Results for crystals of two elements: elastic constant C11, elastic constant C12 and Debye temperature

For 12 crystals of two elements, the following table gives the elastic constant C11, elastic constant C12 and Debye temperature as calculated with rSCAN in VASP 6.6.1.

```
crystal   structure  C11 (GPa)  C12 (GPa)  elastic Debye temperature (K)
TiN       rock salt     643.37        146                         948.21
ZrN       rock salt     566.86        115                         679.30
AlN        wurtzite     414.97        141                         969.91
HfRu      CsCl type     413.50        111                         361.54
TiPt3    Cu3Au type     365.89        204                         347.20
GeO2         rutile     339.54        205                         770.51
SnO2         rutile     263.32        183                         551.74
CaO       rock salt     240.00         58                         677.23
InN        wurtzite     231.41        115                         394.73
BaO       rock salt     133.31         48                         300.05
BaS       rock salt      99.82         17                         257.54
BaTe      rock salt      72.04          9                         177.95
```

On the whole, the Debye temperature rises with the elastic constant C11, with some exceptions. HfRu and CaO go against this tendency: HfRu has the higher elastic constant C11 (413.50 GPa against 240.00 GPa), yet its Debye temperature is lower (361.54 K against 677.23 K). The Debye temperature ranges from 177.95 K for BaTe to 969.91 K for AlN. The mean Debye temperature is 245.18 K among the 3 crystals that contain barium and 633.37 K among the others. Although AlN and HfRu share almost the same elastic constant C11 (414.97 GPa and 413.50 GPa), their Debye temperature is clearly different, 969.91 K and 361.54 K.